## Calculated shear modulus, linear thermal expansion coefficient at 300 K and Debye temperature of crystals of three elements

For each of 14 crystals of three elements, the table gives shear modulus, linear thermal expansion coefficient at 300 K and Debye temperature. The values come from calculations with PBEsol, carried out in Quantum ESPRESSO.

| crystal | structure | shear modulus (GPa) | linear thermal expansion at 300 K (×10⁻⁶/K) | elastic Debye temperature (K) |
|---|---|---|---|---|
| Rb4IBr3 | Pm-3m | 6.4 | 42.6 | 129.38 |
| TlAgTe | Pnma | 11.6 | 22.4 | 126.91 |
| Rb3VO8 | I-42m | 15.2 | 36.3 | 264.63 |
| RbK3F4 | Pm-3m | 17.1 | 34.0 | 295.64 |
| RbYTe2 | R-3m | 17.8 | 17.1 | 189.89 |
| CdSO4 | Cmcm | 27.3 | 6.9 | 352.11 |
| Ca2TeS | P4/mmm | 31.3 | 21.3 | 320.46 |
| YScSb2 | P4/mmm | 37.9 | 11.0 | 281.51 |
| VInO4 | Cmcm | 42.0 | 4.8 | 416.30 |
| La4P3Te | Pm-3m | 43.1 | 10.0 | 298.61 |
| Y2AsP | P4/mmm | 58.8 | 9.4 | 392.40 |
| ZrCO4 | I4_1/amd | 111.6 | 4.5 | 747.51 |
| Al4RuOs | Cmmm | 138.5 | 7.7 | 569.77 |
| TiTa2B6 | R-3m | 247.8 | 5.1 | 792.84 |

The table shows a tendency for the Debye temperature to be higher in crystals whose shear modulus is higher. The tendency does not hold in every case. Compare YScSb2 and CdSO4: the former has the higher shear modulus (37.9 GPa against 27.3 GPa), but its Debye temperature is lower (281.51 K against 352.11 K). For the 4 entries that contain rubidium, the mean Debye temperature is 219.88 K, compared with 429.84 K for all other entries. The Debye temperature is highest for TiTa2B6 (792.84 K) and lowest for TlAgTe (126.91 K).